VASP was used to calculate the maximum gap near the Fermi level and maximum atomic spin moment of 12 point defects in crystals that contain magnesium with LAK, and the results were entered in the table. The geometries used here came from an earlier relaxation with r2SCAN.

| crystal | crystal structure | defect | max. gap near the Fermi level (eV) | max. spin moment of an atom (μB) |
|---|---|---|---|---|
| Mg3Te2Se | I-4m2 | 16.7% Mn | 2.66 | 4.4 |
| Mg2VBr6 | P-31m | 16.7% Se | 1.13 | 2.4 |
| Mg2V2O7 | P-1 | 7.14% As | 0.86 | 0.9 |
| MgSiO3 | C2/c | Au-doped, cell of 40 atoms | 2.39 | 0.6 |
| MgO | rock salt | Au-doped, cell of 32 atoms | 1.86 | 0.5 |
| Mg4AsBr3Cl2 | P-62m | Te-doped, cell of 30 atoms | 1.52 | 0.5 |
| Mg2SeS | R3m | Mg vacancy (next to 3 S and 1 Se), cell of 31 atoms | 3.08 | 0.4 |
| MgAl2S4 | spinel | Mg vacancy, cell of 27 atoms | 2.33 | 0.3 |
| NaMgBO3 | C2/c | Pb-doped, cell of 36 atoms | 2.32 | 0.3 |
| Mg3WN4 | Pmn2_1 | V-doped, cell of 32 atoms | 3.40 | 0.2 |
| Mg2SiSnO6 | R3 | Ga-doped, cell of 40 atoms | 4.82 | 0.1 |
| KMgF3 | cubic perovskite | K vacancy, cell of 39 atoms | 8.14 | 0.0 |

The crystals with the larger maximum gap near the Fermi level generally had the smaller maximum atomic spin moment. Not every crystal followed this tendency. Mg3Te2Se with 16.7% Mn, with a maximum gap near the Fermi level of 2.66 eV, had a larger maximum gap near the Fermi level than Te-doped Mg4AsBr3Cl2 (1.52 eV), yet its maximum atomic spin moment of 4.4 μB was larger than the 0.5 μB of Te-doped Mg4AsBr3Cl2. Mg3Te2Se with 16.7% Mn showed the largest maximum atomic spin moment in the table (4.4 μB), while the smallest maximum atomic spin moment, 0.0 μB, was found for the K vacancy in KMgF3.